# Band gap, formation energy and mean nearest-neighbour distance for a set of crystals that contain indium

This section reports the band gap, formation energy and mean nearest-neighbour distance of 14 crystals that contain indium. The values were computed at the r2SCAN level using VASP 6.6.1. Unlike the other columns, the mean atomic mass comes from the formula alone.

| crystal | structure | band gap (eV) | mean atomic mass (u) | formation energy (eV/atom) | mean nearest-neighbour distance (Å) |
|---|---|---|---|---|---|
| In4PN3 | P-43m | 0.00 | 67 | -0.0495 | 2.2405 |
| Al2In2SbAs2P | Cmmm | 0.00 | 73 | -0.0745 | 2.7138 |
| InAg2Au | P4/mmm | 0.00 | 132 | -0.1116 | 2.8996 |
| In4Pt | Im-3m | 0.00 | 131 | -0.1811 | 2.7340 |
| Al3Ga2InSb6 | P1 | 0.86 | 89 | -0.2300 | 2.6742 |
| In6As5N | P31m | 0.00 | 90 | -0.2904 | 2.4426 |
| GaIn2SbAs2 | Cm | 0.00 | 95 | -0.3215 | 2.5663 |
| AlIn2As2P | I-4m2 | 1.12 | 73 | -0.4549 | 2.5164 |
| AlInAs2 | Cm | 1.13 | 73 | -0.4915 | 2.4976 |
| GaIn3Se4 | I-42m | 0.18 | 91 | -0.5730 | 2.6757 |
| InAlN2 | Pna2_1 | 2.07 | 42 | -0.8965 | 1.9535 |
| Al3InN4 | Amm2 | 2.44 | 31 | -1.1950 | 1.9173 |
| Y3InN4 | R-3m | 1.33 | 55 | -1.5138 | 2.4109 |
| Y5InN6 | P2/m | 1.08 | 54 | -1.6765 | 2.4124 |

In general, the mean nearest-neighbour distance rises with the mean atomic mass, though not in every case. In6As5N and Al2In2SbAs2P run against this tendency. In6As5N has the higher mean atomic mass (90 u against 73 u), yet its mean nearest-neighbour distance is smaller (2.4426 Å against 2.7138 Å). The mean nearest-neighbour distance ranges from 1.9173 Å for Al3InN4 to 2.8996 Å for InAg2Au.